Table: formation energy, volume per atom and band gap for crystals of space group R-3m that contain bromine

We ran PBE+D3(BJ) calculations in VASP on 12 crystals of space group R-3m that contain bromine and collected their formation energy, volume per atom and band gap in the table below.

```json
[
  {"crystal": "Rb2SeBr3Cl3", "formation energy (eV/atom)": -1.23, "volume per atom (Å³)": 30.483, "band gap (eV)": 1.968},
  {"crystal": "AgSbBr4", "formation energy (eV/atom)": -0.46, "volume per atom (Å³)": 27.920, "band gap (eV)": 0.000},
  {"crystal": "LiBiBr4", "formation energy (eV/atom)": -0.93, "volume per atom (Å³)": 27.425, "band gap (eV)": 0.000},
  {"crystal": "CdPtBr6", "formation energy (eV/atom)": -0.64, "volume per atom (Å³)": 34.154, "band gap (eV)": 1.012},
  {"crystal": "AlAuBr4", "formation energy (eV/atom)": -0.50, "volume per atom (Å³)": 25.062, "band gap (eV)": 0.000},
  {"crystal": "K2SeBr3Cl3", "formation energy (eV/atom)": -1.20, "volume per atom (Å³)": 29.108, "band gap (eV)": 1.876},
  {"crystal": "ScAgBr4", "formation energy (eV/atom)": -1.14, "volume per atom (Å³)": 25.550, "band gap (eV)": 0.000},
  {"crystal": "ZrBr", "formation energy (eV/atom)": -1.18, "volume per atom (Å³)": 24.542, "band gap (eV)": 0.000},
  {"crystal": "LiLaBr4", "formation energy (eV/atom)": -1.74, "volume per atom (Å³)": 27.396, "band gap (eV)": 1.867},
  {"crystal": "P5Br2", "formation energy (eV/atom)": 0.10, "volume per atom (Å³)": 19.009, "band gap (eV)": 0.000},
  {"crystal": "AgAsBr4", "formation energy (eV/atom)": -0.36, "volume per atom (Å³)": 25.817, "band gap (eV)": 0.000},
  {"crystal": "AgBiBr4", "formation energy (eV/atom)": -0.54, "volume per atom (Å³)": 28.721, "band gap (eV)": 0.000}
]
```

No crystal in the table has a volume per atom above that of CdPtBr6 (34.154 Å³) or below that of P5Br2 (19.009 Å³). Where the band gap is larger, the volume per atom is usually larger too. An exception to watch for is LiLaBr4. Its band gap of 1.867 eV is above the 0.000 eV of AgBiBr4, and still its volume per atom (27.396 Å³) is smaller than that of AgBiBr4 (28.721 Å³). For AgAsBr4 25.817 Å³, AgSbBr4 27.920 Å³, AgBiBr4 28.721 Å³, where one element steps down its group, the volume per atom climbs steadily from one member to the next.